## Calculated Fermi velocity and Drude plasma energy for crystals that contain niobium

The table below lists the Fermi velocity and Drude plasma energy of 16 crystals that contain niobium, all calculated with r2SCAN in the unnamed plane-wave code.

| crystal | structure | mean Fermi velocity (×10⁵ m/s) | Drude plasma energy (eV) |
|---|---|---|---|
| NbWMo2 | Cmmm | 7.4 | 7.23 |
| NbVMo2 | P4/mmm | 6.8 | 7.95 |
| NbC | Cmcm | 5.8 | 5.31 |
| Nb2Si | CdI2 type | 5.6 | 5.14 |
| NbPtRu2 | P4/mmm | 4.8 | 6.09 |
| NbAl2 | P6/mmm | 4.3 | 4.78 |
| NbGaRhRu | P4mm | 4.0 | 4.73 |
| Nb2V | I4/mmm | 4.0 | 7.24 |
| Hf2NbN | Cmmm | 3.9 | 3.91 |
| TiNb | CsCl type | 3.9 | 7.64 |
| TaNbGe2 | P-6m2 | 3.9 | 4.51 |
| NbAlRhW | P4mm | 3.1 | 4.16 |
| NbN | Cm | 2.8 | 2.56 |
| Nb2AlN | R-3m | 2.8 | 3.62 |
| TiNbCN | Pmm2 | 2.8 | 3.80 |
| NbVCN | Pmm2 | 2.8 | 4.20 |

As a rough guide, the crystals whose Drude plasma energy is higher are mostly also the ones whose Fermi velocity is higher. The tendency does not hold for TiNb and Nb2Si. Although TiNb has a higher Drude plasma energy (7.64 eV against 5.14 eV), its Fermi velocity (3.9 ×10⁵ m/s) is lower than that of Nb2Si (5.6 ×10⁵ m/s).